### Density, mean nearest-neighbour distance and band gap, calculated for crystals of space group Cm that contain phosphorus

The table lists the density, mean nearest-neighbour distance and band gap of 8 crystals of space group Cm that contain phosphorus, calculated with PBE+D4 in CP2K. Mean atomic masses are taken from the formulae, not from the calculations.

```
crystal	mean atomic mass (u)	density (g/cm³)	mean nearest-neighbour distance (Å)	band gap (eV)
In3SbAsP	95	5.3	2.62	0.000
Al5In2Sb5P2	74	4.4	2.55	0.411
Ga7SbAs7P	73	5.2	2.45	0.000
Ga3SbAsP	73	5.1	2.43	0.318
Ga7InAs7P	72	5.2	2.45	0.173
Al6Sb2As3P	55	3.8	2.45	1.210
Al3SbAsP	51	3.6	2.43	0.883
Li3PSe3S	40	3.1	2.26	1.925
```

Down one group of the periodic table, the band gap decreases step by step: Al3SbAsP 0.883 eV, Ga3SbAsP 0.318 eV, In3SbAsP 0.000 eV. On the whole, the band gap falls as the density rises.

For Al6Sb2As3P and Al3SbAsP the order is different: Al6Sb2As3P has the higher density (3.8 g/cm³ versus 3.6 g/cm³), while its band gap (1.210 eV) is larger than that of Al3SbAsP (0.883 eV). The 3 crystals that contain gallium have a mean band gap of 0.164 eV, against 0.886 eV for the others.